**Table of density, band gap and lattice parameter a for crystals of space group I4mm that contain oxygen**

This data set lists the density, band gap and lattice parameter a of 13 crystals of space group I4mm that contain oxygen. All values were calculated with LDA in the unnamed code. Users should expect the LDA volumes to be slightly smaller than measured, and the densities therefore slightly too high. Please bear in mind that some of these crystals exist only on paper, and calculations like these do not show which can be made.

| crystal | density (g/cm³) | band gap (eV) | a (Å) |
|---|---|---|---|
| BaCaHf2O6 | 7.62 | 3.64 | 5.756 |
| InBiSeO2 | 8.60 | 0.00 | 3.734 |
| AlBiTeO2 | 7.63 | 0.00 | 3.707 |
| GaBiTeO2 | 8.69 | 0.00 | 3.685 |
| InBiTeO2 | 8.81 | 0.00 | 3.809 |
| WSnO5 | 4.99 | 2.24 | 5.251 |
| YBiTeO2 | 8.15 | 0.91 | 3.888 |
| K2TaNbO6 | 6.02 | 1.82 | 5.587 |
| InBiSO2 | 8.08 | 0.19 | 3.691 |
| SrEuCuO4 | 7.30 | 0.00 | 3.740 |
| SrGdCuO4 | 7.47 | 0.00 | 3.719 |
| SrLaCuO4 | 6.74 | 0.00 | 3.783 |
| BaHf2PbO6 | 9.52 | 3.42 | 5.801 |

Crystals with a larger lattice parameter a generally also have a larger band gap, although the pattern is not without exceptions. The trend does not hold for InBiTeO2 and InBiSO2. Although InBiTeO2 has the larger lattice parameter a of the two (3.809 Å versus 3.691 Å), its band gap of 0.00 eV is smaller than that of InBiSO2 (0.19 eV).

For AlBiTeO2 3.707 Å, GaBiTeO2 3.685 Å, InBiTeO2 3.809 Å, the lattice parameter a changes irregularly as the changing element moves down its group. Of the crystals in the table, 6 contain bismuth. Their mean lattice parameter a is 3.752 Å, whereas the others average 4.805 Å. The largest lattice parameter a in the table belongs to BaHf2PbO6 (5.801 Å), and the smallest to GaBiTeO2 (3.685 Å).